## Table of elastic constant C44, band gap, minimum optical phonon frequency and effective hole mass for a set of crystals of three elements

The table below lists the elastic constant C44, band gap, minimum optical phonon frequency and effective hole mass of 11 crystals of three elements, all calculated with LDA in SIESTA.

| crystal | structure | C44 (GPa) | band gap (eV) | min. optical phonon at Γ (cm⁻¹) | hole mass (mₑ) |
|---|---|---|---|---|---|
| VCoSi | half-Heusler | 113 | 0.51 | 320 | 0.6 |
| Cd5Se4S | R3m | 14 | 0.59 | 22 | 0.2 |
| TaAu3S4 | P-43m | 12 | 0.76 | 29 | 0.5 |
| Zn2HgS3 | R3m | 21 | 0.78 | 34 | 0.3 |
| CsNa2P | Heusler | 1 | 0.83 | 87 | 0.3 |
| GaInS2 | P6_3mc | 14 | 0.96 | 26 | 0.3 |
| ZnSnO3 | R32 | 60 | 1.11 | 121 | 1.6 |
| GeSb2O6 | P-31m | 44 | 1.23 | 95 | 0.7 |
| AlGaS3 | R32 | 38 | 1.24 | 100 | 0.6 |
| ZrPtGe | half-Heusler | 81 | 1.28 | 184 | 0.4 |
| NaAlTe2 | I-42d | 11 | 2.22 | 33 | 0.4 |

Sorting the table by elastic constant C44 shows that the minimum optical phonon frequency mostly increases along with it, in the sense that a higher elastic constant C44 tends to go with a higher minimum optical phonon frequency. Not every crystal fits, though. Cd5Se4S has an elastic constant C44 of 14 GPa against 1 GPa for CsNa2P, but its minimum optical phonon frequency, at 22 cm⁻¹, is lower than the 87 cm⁻¹ of CsNa2P. The highest elastic constant C44 belongs to VCoSi and the lowest elastic constant C44 to CsNa2P, with 113 GPa and 1 GPa respectively.